For 13 crystals of space group I4/mmm, net spin moment per atom and mean nearest-neighbour distance were calculated with r2SCAN+rVV10 in the unnamed code, and the table gives the results.

```
crystal	net moment per atom (μB)	mean nearest-neighbour distance (Å)
MnCo5Pt2	1.767	2.602
MnCo5Ni2	1.754	2.487
MnCo5Pd2	1.753	2.587
Fe2PdPt5	1.173	2.735
Sr3Fe2Br2O5	0.786	2.308
MnIn2F4	0.714	2.235
CoPd8	0.565	2.693
CrIn2F4	0.526	2.222
PrNi2Sb2	0.499	2.667
PrNi2Si2	0.426	2.471
TiAl2Ir	0.337	2.660
BaMnSb2	0.000	3.059
CrN	0.000	2.062
```

The net spin moment per atom shows no steady trend along MnCo5Ni2 1.754 μB, MnCo5Pd2 1.753 μB, MnCo5Pt2 1.767 μB, where a single element is replaced by the next one down its group. Knowing the mean nearest-neighbour distance of a crystal here says little about its net spin moment per atom. Averaged over the 4 crystals that contain cobalt, the net spin moment per atom is 1.460 μB, against 0.496 μB for the rest.